# Crystals that contain gold, calculated minimum direct gaps

Below are minimum direct gaps for 12 crystals that contain gold. These are calculated values, obtained with LDA in GPAW. Structures were taken from an earlier relaxation with PBE+D3(BJ). Unlike the other columns, the mean atomic mass follows directly from the formula.

| crystal | minimum direct gap (eV) | mean atomic mass (u) |
|---|---|---|
| Li3AuH4O4 (Cm) | 2.810 | 23.8 |
| AlAuCl4 (C2/m) | 1.670 | 61.0 |
| AgAuCl2O8 (R3m) | 1.099 | 42.0 |
| NaAuICl (Pmm2) | 1.020 | 95.6 |
| AuBiAsCl (R3m) | 0.927 | 129.1 |
| Au2WS4 (P-42m) | 0.903 | 100.9 |
| AuBiAsBr (R3m) | 0.818 | 140.2 |
| AuTeI (P2_1/c) | 0.783 | 150.5 |
| AuBiO2 (P3m1) | 0.747 | 109.5 |
| AgAuI2 (P3m1) | 0.613 | 139.7 |
| LiAuI4 (P2_1/c) | 0.470 | 118.6 |
| ScAuI4 (C2/m) | 0.299 | 124.9 |

The minimum direct gap ranges from 0.299 eV for ScAuI4 to 2.810 eV for Li3AuH4O4. The mean atomic mass and the minimum direct gap tend to move in opposite directions in this table.

The tendency does not hold for AuBiAsBr and LiAuI4. Here AuBiAsBr has the higher mean atomic mass, 140.2 u against 118.6 u, but a larger minimum direct gap, 0.818 eV against 0.470 eV. Averaged over the 3 crystals that contain oxygen, the minimum direct gap is 1.552 eV. Over the remaining crystals it is 0.834 eV.

These calculations do not tell us whether each crystal can be made. Some of them exist only on paper.